Band gaps in a set of crystals of space group P-6m2 that contain selenium

I calculated the band gaps of 9 crystals of space group P-6m2 that contain selenium with rSCAN in VASP 6.6.1 and list the results in the table below. All structures were relaxed with PBE prior to the calculations reported here. The column of mean atomic masses reflects only the composition given by each formula, not the calculations.

| crystal | mean atomic mass (u) | band gap (eV) |
|---|---|---|
| Mn2TeSe | 79.1 | 0.627 |
| Fe2TeSe | 79.6 | 0.000 |
| La2Se2S | 93.6 | 1.505 |
| Gd2Se2S | 100.9 | 0.847 |
| Y2Se2S | 73.6 | 1.187 |
| Cd2TeSe | 107.8 | 0.000 |
| Sc2Se2S | 56.0 | 0.377 |
| Zn2TeSe | 84.3 | 0.000 |
| Ti3SeS2 | 47.8 | 0.000 |

Along the series Sc2Se2S 0.377 eV, Y2Se2S 1.187 eV, La2Se2S 1.505 eV, the band gap rises at every step. Within this table, the band gap and the mean atomic mass appear to be unrelated. The mean band gap is 0.783 eV for the 5 crystals that contain sulfur and 0.157 eV for those that do not.